### Data set: crystals of four elements and their Young's modulus, bulk modulus and mean nearest-neighbour distance

This exercise uses calculated data for 13 crystals of four elements. The table gives Young's modulus, bulk modulus and mean nearest-neighbour distance, obtained with GFN1-xTB in tblite.

| crystal | Young's modulus (GPa) | bulk modulus (GPa) | mean nearest-neighbour distance (Å) |
|---|---|---|---|
| B8SbAsP6 (Amm2) | 295 | 153.7 | 1.990 |
| Si3GeSnC3 (Pmm2) | 216 | 157.9 | 2.023 |
| Ga6As4PN (Cm) | 84 | 62.7 | 2.336 |
| Al6GaBAs8 (P3m1) | 75 | 73.1 | 2.353 |
| Ti2NbMoS8 (C2/m) | 43 | 27.6 | 2.373 |
| Al7GaAs4P4 (Pmm2) | 87 | 68.5 | 2.394 |
| Al3Ga3As4P2 (P1) | 83 | 64.1 | 2.403 |
| Al2Ga2As3P (Fmm2) | 81 | 63.6 | 2.407 |
| TaW2MoS8 (P-6m2) | 75 | 60.4 | 2.433 |
| Ga8SbAsP6 (Cm) | 87 | 64.7 | 2.451 |
| Ga3SbAs3P (Pm) | 79 | 65.7 | 2.475 |
| WMoSe2S2 (P3m1) | 79 | 55.6 | 2.483 |
| AlIn6As3P4 (R3m) | 53 | 60.9 | 2.546 |

The highest bulk modulus in the table belongs to Si3GeSnC3, at 157.9 GPa. The lowest belongs to Ti2NbMoS8, at 27.6 GPa. A tendency appears when we sort by the bulk modulus. As the bulk modulus becomes higher, the Young's modulus mostly becomes higher. An example against the trend is Al6GaBAs8 compared with Ga6As4PN. With 73.1 GPa against 62.7 GPa, Al6GaBAs8 has the higher bulk modulus. Its Young's modulus, however, is lower: 75 GPa against 84 GPa. We now average the bulk modulus over two groups. For the 3 crystals that contain molybdenum, the mean is 47.9 GPa. For all others it is 83.5 GPa.